**Surface energy, mean nearest-neighbour distance, electron affinity and minimum direct gap of films with (110) faces**

The table lists the surface energy, mean nearest-neighbour distance, electron affinity and minimum direct gap of 13 films with (110) faces, calculated with PBEsol in the unnamed code.

```
crystal        crystal structure    film  surface energy (J/m²)  mean nearest-neighbour distance (Å)  electron affinity (eV)  minimum direct gap (eV)
WSnO4(110)                I4_1md   4.8 Å                 −0.137                                 1.84                    2.82                      3.5
CsCl(110)              CsCl type   5.8 Å                  0.161                                 3.42                    1.03                      4.5
SnPb4Se5(110)             I4/mmm  12.1 Å                  0.239                                 2.83                    3.61                      0.6
SrCaSbI(110)              P4/mmm  16.5 Å                  0.279                                 3.16                    3.25                      0.2
In2GeTe(110)               I-42d   4.5 Å                  0.377                                 2.68                    3.76                      1.3
Ti3Pb2O8(110)               C2/m  16.0 Å                  0.565                                 1.96                    3.28                      2.1
SrF2(110)               fluorite  10.2 Å                  0.583                                 2.44                    0.87                      5.6
MgSe(110)              rock salt  11.7 Å                  0.803                                 2.62                    3.82                      1.2
BeSnAs2(110)               I-42d  11.9 Å                  0.848                                 2.32                    4.62                      0.7
Mg3ZnO4(110)              P4/mmm   8.5 Å                  0.935                                 2.10                    2.40                      2.8
AlP(110)             zinc blende  15.5 Å                  0.997                                 2.35                    4.61                      1.6
HfO2(110)                 Pca2_1   7.2 Å                  1.580                                 2.01                    1.93                      4.0
Si2N2O(110)               Cmc2_1  14.1 Å                  1.926                                 1.66                    3.01                      3.9
```

The electron affinity mostly falls as the minimum direct gap rises across the table. Compared with SrCaSbI(110), AlP(110) has the larger minimum direct gap (1.6 eV against 0.2 eV) and still the larger electron affinity (4.61 eV against 3.25 eV). The minimum direct gap ranges from 0.2 eV for SrCaSbI(110) to 5.6 eV for SrF2(110).